### Calculated minimum direct gaps of crystals that contain lithium

The table below lists the minimum direct gaps of 19 crystals that contain lithium, calculated with HSE06 in the unnamed plane-wave code. Before these calculations, the structures had been relaxed with a different method, PBEsol. The mean atomic mass is not a calculated result. It follows directly from the formula.

```
crystal            mean atomic mass (u)  minimum direct gap (eV)
CaLiBi (P4/nmm)                   85.33                      1.3
Li2WPbO6 (P4/m)                   50.09                      1.5
LiPSO (P3m1)                      21.49                      2.4
Cs2LiSbI6 (Fm-3m)                115.59                      2.7
LiCuIBr (P3m1)                    69.32                      3.3
Li2AuCl3 (P-3m1)                  52.87                      3.4
LiYSe2 (R-3m)                     63.45                      3.6
Li2ZrWO6 (P4/m)                   38.49                      3.6
KLiSe (P4/nmm)                    41.67                      3.7
Li2PtO2 (Immm)                    48.19                      3.7
Li2NiO2 (Immm)                    20.91                      4.1
Li2O (Pn-3m)                       9.96                      4.7
LiNbO3 (P2_1/c)                   29.57                      4.9
LiTaO3 (P2_1/c)                   47.18                      5.6
Li3VO4 (Pmn2_1)                   16.97                      5.8
LiScO2 (P4_12_12)                 20.97                      5.9
Li2AlGaO4 (C2/m)                  21.82                      7.0
Li3PO4 (Pmn2_1)                   14.47                      8.1
LiAlO2 (R-3m)                     16.48                      8.4
```

LiAlO2 has the largest minimum direct gap, 8.4 eV, and CaLiBi the smallest, 1.3 eV. In most cases a crystal with a higher mean atomic mass than another has a smaller minimum direct gap. LiPSO and Li2PtO2 break the rule: Li2PtO2 has a higher mean atomic mass (48.19 u against 21.49 u) and still a larger minimum direct gap (3.7 eV against 2.4 eV). Likewise, Li2AlGaO4 has a higher mean atomic mass than Li2O (21.82 u and 9.96 u), while its minimum direct gap is larger (7.0 eV and 4.7 eV). Mean minimum direct gap: 5.1 eV for the 13 crystals that contain oxygen, 3.0 eV for all others.

Not all of these crystals may be possible to make, and calculations of this kind cannot decide that. Some exist only on paper.